We calculated the formation energy, bulk modulus and volume per atom of 10 crystals of space group R3m that contain selenium with r2SCAN, using VASP. The results are given in the table. Mean atomic masses are taken from the formulas, not from the calculations.

```
crystal     mean atomic mass (u)  formation energy (eV/atom)  bulk modulus (GPa)  volume per atom (Å³)
AlCdAsSe                      73                     -0.6784                  63                 25.41
MgCd3Se2S2                    73                     -0.9617                  55                 26.43
MgHg3Se2S2                   106                     -0.5436                  54                 26.97
MgCdSe2                       74                     -1.1078                  51                 27.52
AlCdSbSe                      85                     -0.5391                  53                 29.05
GaHgSbSe                     118                     -0.2879                  51                 29.17
HgCdSe2                      118                     -0.4926                  51                 29.30
AlHgSbSe                     107                     -0.3456                  50                 29.44
Mg2TeSe                       64                     -1.2360                  43                 29.79
Cd2TeSe                      108                     -0.6392                  45                 32.01
```

The volume per atom tends to fall as the bulk modulus rises. For AlCdSbSe and MgCdSe2 the order is not as expected. AlCdSbSe has a higher bulk modulus (53 GPa against 51 GPa) and a larger volume per atom (29.05 Å³ against 27.52 Å³). For the 3 crystals that contain aluminium, the mean bulk modulus is 55 GPa, against 50 GPa for the rest. The highest bulk modulus in the table is that of AlCdAsSe, 63 GPa. The lowest is that of Mg2TeSe, 43 GPa.